Calculated densities of states near the Fermi level across crystals that contain silicon

Calculations with optB88-vdW in SIESTA 5.4.2 supply the densities of states near the Fermi level of 14 crystals that contain silicon, which the following table sets side by side. The structures come from an earlier relaxation with PBE. The formula alone fixes the mean atomic mass, so this column is not a computed result.

| crystal | structure | mean atomic mass (u) | DOS within 0.2 eV of the Fermi level (states/eV per atom) |
|---|---|---|---|
| SrSi | Cmcm | 58 | 0.36 |
| SiC | rock salt | 20 | 0.15 |
| FeCu3Si4 | R3 | 45 | 0.44 |
| TiTa2Si6 | C222 | 64 | 0.25 |
| WSi2 | I4/mmm | 80 | 0.08 |
| HfTa3Si4 | Pmm2 | 104 | 0.44 |
| Ta2MoSi6 | C222 | 70 | 0.31 |
| Ti3FeSi4 | R3 | 39 | 0.66 |
| NiPtSi2 | Pmc2_1 | 77 | 0.25 |
| ZrTa3Si4 | Pmm2 | 93 | 0.47 |
| Ni3IrSi2Ge2 | I4mm | 71 | 0.24 |
| Co2NiSi6 | I4/mmm | 38 | 0.26 |
| Ta2NbSi6 | C222 | 69 | 0.35 |
| CoNiSiGe | P2_1/m | 55 | 0.43 |

Ti3FeSi4 has the highest density of states near the Fermi level in the table, 0.66 states/eV per atom, while WSi2 has the lowest, 0.08 states/eV per atom. This set of crystals reveals no clear connection between the mean atomic mass and the density of states near the Fermi level.